Calculations with HISS+SOC in the unnamed plane-wave code were carried out for 10 crystals that contain zinc, and the resulting band gaps are tabulated below. Relaxation of the crystal structures had been carried out with r2SCAN in advance. Values of the mean atomic mass derive from the formula rather than from the calculations.

| crystal | structure | mean atomic mass (u) | band gap (eV) |
|---|---|---|---|
| CaZn3Ga | I4mm | 61 | 0.00 |
| Zn2Ge2Sb3P | C2 | 84 | 0.83 |
| ZnCu2GeSe4 | I-4 | 73 | 1.39 |
| ZnGaAgSe3 | Cm | 80 | 1.50 |
| Zn5CdTe6 | P31m | 100 | 2.12 |
| ZnGeP2 | I-42d | 50 | 2.17 |
| ZnSe | R3m | 72 | 2.75 |
| ZnS | P6_3mc | 49 | 3.91 |
| ZnS | R3m | 49 | 3.95 |
| MgZn2O3 | Cmc2_1 | 34 | 4.08 |

Among the crystals listed, the band gap is largest for MgZn2O3 at 4.08 eV and smallest for CaZn3Ga at 0.00 eV. Where the band gap is larger, the mean atomic mass is usually lower. This does not hold for Zn5CdTe6 and CaZn3Ga. The band gap of Zn5CdTe6 is larger, 2.12 eV against 0.00 eV, while its mean atomic mass is higher, 100 u against 61 u.